## Calculated electron affinity, band gap and ionisation energy of films that contain cadmium

For 10 films that contain cadmium, the electron affinity, band gap and ionisation energy were calculated with HSE06@PBE in GPAW. The results are given in the following table. The calculations were performed on structures that had been relaxed beforehand with r2SCAN.

```json
[
  {"crystal": "MgCdHgTe3(010)", "crystal structure": "Imm2", "film": "4.6 Å", "electron affinity (eV)": 3.4, "band gap (eV)": 2.4, "ionisation energy (eV)": 5.82},
  {"crystal": "CdGeP2(110)", "crystal structure": "I-42d", "film": "6.1 Å", "electron affinity (eV)": 4.6, "band gap (eV)": 1.3, "ionisation energy (eV)": 5.83},
  {"crystal": "Cd2HgSeS2(010)", "crystal structure": "Cm", "film": "4.1 Å", "electron affinity (eV)": 3.8, "band gap (eV)": 2.6, "ionisation energy (eV)": 6.35},
  {"crystal": "MgCd2C3N6(010)", "crystal structure": "C2/m", "film": "5.2 Å", "electron affinity (eV)": 2.4, "band gap (eV)": 3.4, "ionisation energy (eV)": 5.83},
  {"crystal": "BaCdSbF(100)", "crystal structure": "P4/nmm", "film": "6.8 Å", "electron affinity (eV)": 2.6, "band gap (eV)": 0.9, "ionisation energy (eV)": 3.47},
  {"crystal": "CdPbSeS(11-20)", "crystal structure": "P3m1", "film": "4.1 Å", "electron affinity (eV)": 4.1, "band gap (eV)": 1.4, "ionisation energy (eV)": 5.58},
  {"crystal": "ZnCdHgTe3(100)", "crystal structure": "Imm2", "film": "9.0 Å", "electron affinity (eV)": 3.7, "band gap (eV)": 1.8, "ionisation energy (eV)": 5.50},
  {"crystal": "CdS(10-10)", "crystal structure": "wurtzite", "film": "3.6 Å", "electron affinity (eV)": 3.5, "band gap (eV)": 2.9, "ionisation energy (eV)": 6.42},
  {"crystal": "Cd6TeS5(100)", "crystal structure": "C2", "film": "18.9 Å", "electron affinity (eV)": 4.3, "band gap (eV)": 1.9, "ionisation energy (eV)": 6.24},
  {"crystal": "BaCd2As2(10-11)", "crystal structure": "P-3m1", "film": "13.9 Å", "electron affinity (eV)": 3.7, "band gap (eV)": 0.9, "ionisation energy (eV)": 4.64}
]
```

MgCdHgTe3(010) and CdGeP2(110) have almost equal ionisation energies, 5.82 eV and 5.83 eV. Their band gaps, however, are clearly different: 2.4 eV and 1.3 eV. As a rule, though not without exceptions, the crystals with the higher ionisation energy are also those with the larger band gap. One exception is CdGeP2(110), compared with ZnCdHgTe3(100). Although the ionisation energy of CdGeP2(110) is higher (5.83 eV against 5.50 eV), its band gap (1.3 eV) is smaller than that of ZnCdHgTe3(100) (1.8 eV).